We calculated the elastic constant C11 and elastic constant C33 of 8 crystals that contain platinum with SevenNet-0. The calculations were run in SevenNet 0.13.0. The results are in the table.

| crystal | C11 (GPa) | C33 (GPa) |
|---|---|---|
| GdPtBi (P4_2/mmc) | 109 | 139.0 |
| Fe5Ni2Pt3 (P4/mmm) | 280 | 284.4 |
| PtGeF6 (R-3m) | 16 | 135.6 |
| Pd3PtTe4 (P-3m1) | 95 | 106.1 |
| GaNiPt6 (P4/mmm) | 297 | 256.5 |
| Fe2CoPt (I4/mmm) | 177 | 260.9 |
| Fe2NiPt (I4/mmm) | 97 | 255.1 |
| NaPt3C (P6/mmm) | 234 | 386.5 |

Crystals with a higher elastic constant C11 mostly have a higher elastic constant C33 as well. This is a trend, not a strict rule. An exception is GaNiPt6. Its elastic constant C11 is higher than that of NaPt3C, at 297 GPa against 234 GPa. Its elastic constant C33 is lower, though, at 256.5 GPa against 386.5 GPa. The elastic constant C33 is highest for NaPt3C, at 386.5 GPa. It is lowest for Pd3PtTe4, at 106.1 GPa.